For 7 point defects in crystals that contain oxygen, the table gives the gap between filled and empty levels and outward shift of the neighbours calculated with rev-vdW-DF2 in VASP 6.6.1.

```
crystal,crystal structure,defect,gap between filled and empty levels (eV),mean outward shift of neighbours (Å)
SiGeO4,P-4m2,"Si vacancy, cell of 23 atoms",0.0,-0.093
GeO,P4/nmm,"O vacancy, cell of 31 atoms",0.3,-0.073
Hg2SO4,P2/c,"Hg vacancy, cell of 27 atoms",1.6,-0.072
WMoO6,Pm,"W-on-Mo antisite, cell of 32 atoms",1.4,0.007
MgPbO2,P4mm,"Mg vacancy (site 3 of 3), cell of 23 atoms",0.0,0.025
NiH2O2,P-3m1,"H vacancy, cell of 44 atoms",0.0,0.042
MgSnO2,Pm,"Mg vacancy (site 2 of 3), cell of 23 atoms",1.1,0.207
```

Gap between filled and empty levels shows no clear dependence on outward shift of the neighbours here. A similar outward shift of the neighbours does not imply a similar gap between filled and empty levels: the O vacancy in GeO and the Hg vacancy in Hg2SO4 have -0.073 Å and -0.072 Å, but 0.3 eV and 1.6 eV.